# Results for palladium-doped crystals: distance to the site's neighbours, change in volume per atom and substitution energy

We ran PBE calculations in Quantum ESPRESSO for 14 palladium-doped crystals, and the table shows the resulting distance to the site's neighbours, change in volume per atom and substitution energy.

| crystal | crystal structure | defect | mean distance to neighbours (Å) | change in volume (%) | substitution energy (eV) |
|---|---|---|---|---|---|
| NiRuSi4 | P4/mmm | Pd-doped, cell of 24 atoms | 2.50 | 1.0 | 0.09 |
| Pt | hcp | Pd-doped, cell of 36 atoms | 2.81 | -0.1 | -0.05 |
| Zr3HfO8 | Immm | Pd-doped, cell of 24 atoms | 2.07 | -1.6 | 9.94 |
| InAu | P4/mmm | Pd-doped, cell of 32 atoms | 2.98 | -0.8 | -0.41 |
| CoSi2 | fluorite | Pd-doped, cell of 24 atoms | 2.47 | 2.8 | 0.68 |
| Al2NiAgRu | I4mm | Pd-doped, cell of 25 atoms | 2.73 | 0.7 | -1.12 |
| Li2HfWO6 | R3 | Pd-doped, cell of 40 atoms | 2.24 | 2.3 | 5.48 |
| NiSi2 | fluorite | Pd-doped, cell of 24 atoms | 2.46 | 2.9 | 0.70 |
| Ti3Ir | Pm-3n | Pd-doped, cell of 32 atoms | 2.84 | 0.4 | 0.87 |
| Ir | fcc | Pd-doped, cell of 27 atoms | 2.76 | 0.2 | 0.51 |
| Ag | fcc | Pd-doped, cell of 27 atoms | 2.91 | -0.7 | -0.16 |
| AlNiCuRu | F-43m | Pd-doped, cell of 32 atoms | 2.64 | 1.3 | 0.13 |
| InCu4Au3Sn4 | P4mm | Pd-doped, cell of 24 atoms | 2.86 | -1.1 | -0.27 |
| Ni | fcc | Pd-doped, cell of 27 atoms | 2.54 | 1.9 | 0.25 |

- Looking at distance to the site's neighbours and substitution energy side by side, most crystals with a larger distance to the site's neighbours show a lower substitution energy.
- The trend does not hold for Pd-doped Ti3Ir and Pd-doped NiRuSi4. Pd-doped Ti3Ir has a larger distance to the site's neighbours than Pd-doped NiRuSi4 (2.84 Å and 2.50 Å). Its substitution energy of 0.87 eV is still higher than the 0.09 eV of Pd-doped NiRuSi4.
- Of all entries, Pd-doped Al2NiAgRu has the lowest substitution energy and Pd-doped Zr3HfO8 the highest, at -1.12 eV and 9.94 eV respectively.

For the defect energies, the defects are neutral and atoms are taken from or returned to the pure elements.